Barium vacancies and their maximum shift of a host atom and outward shift of the neighbours

Below you'll find 12 barium vacancies with their maximum shift of a host atom and outward shift of the neighbours. These are calculated values. The method was PET-OMat-S, run in UPET.

<table>
<tr><th>crystal</th><th>crystal structure</th><th>defect</th><th>max. shift of a host atom (Å)</th><th>mean outward shift of neighbours (Å)</th></tr>
<tr><td>BaZrS3</td><td>Pnma</td><td>Ba vacancy, cell of 39 atoms</td><td>0.110</td><td>0.059</td></tr>
<tr><td>Ba2TiO4</td><td>I4/mmm</td><td>Ba vacancy, cell of 34 atoms</td><td>0.172</td><td>0.104</td></tr>
<tr><td>BaMn2As2</td><td>I4/mmm</td><td>Ba vacancy, cell of 24 atoms</td><td>0.167</td><td>−0.025</td></tr>
<tr><td>Ba3Zn2Au2P4</td><td>P-3m1</td><td>Ba vacancy (next to 6 Au and 6 P), cell of 32 atoms</td><td>0.066</td><td>0.000</td></tr>
<tr><td>Ba2TiPbO6</td><td>Fm-3m</td><td>Ba vacancy, cell of 29 atoms</td><td>0.104</td><td>0.069</td></tr>
<tr><td>Ba2HfTiO6</td><td>Fm-3m</td><td>Ba vacancy, cell of 39 atoms</td><td>0.085</td><td>0.056</td></tr>
<tr><td>Ba2TiSnO6</td><td>Fm-3m</td><td>Ba vacancy, cell of 29 atoms</td><td>0.117</td><td>0.041</td></tr>
<tr><td>BaAlBO3F2</td><td>P-62c</td><td>Ba vacancy, cell of 47 atoms</td><td>0.144</td><td>0.123</td></tr>
<tr><td>Ba2CuSeO2</td><td>P4/mmm</td><td>Ba vacancy, cell of 23 atoms</td><td>0.245</td><td>0.140</td></tr>
<tr><td>Ba2ZrO4</td><td>I4/mmm</td><td>Ba vacancy, cell of 34 atoms</td><td>0.278</td><td>0.176</td></tr>
<tr><td>BaNi2P4</td><td>I4/mmm</td><td>Ba vacancy, cell of 27 atoms</td><td>0.070</td><td>−0.003</td></tr>
<tr><td>BaS</td><td>rock salt</td><td>Ba vacancy, cell of 31 atoms</td><td>0.173</td><td>0.173</td></tr>
</table>

Crystals with a larger outward shift of the neighbours mostly have a larger maximum shift of a host atom as well. It is a tendency, not a strict rule. The Ba vacancy in Ba2TiPbO6 and the Ba vacancy in BaMn2As2 go against this. The Ba vacancy in Ba2TiPbO6 has the larger outward shift of the neighbours, 0.069 Å against −0.025 Å. Yet its maximum shift of a host atom is smaller, 0.104 Å against 0.167 Å.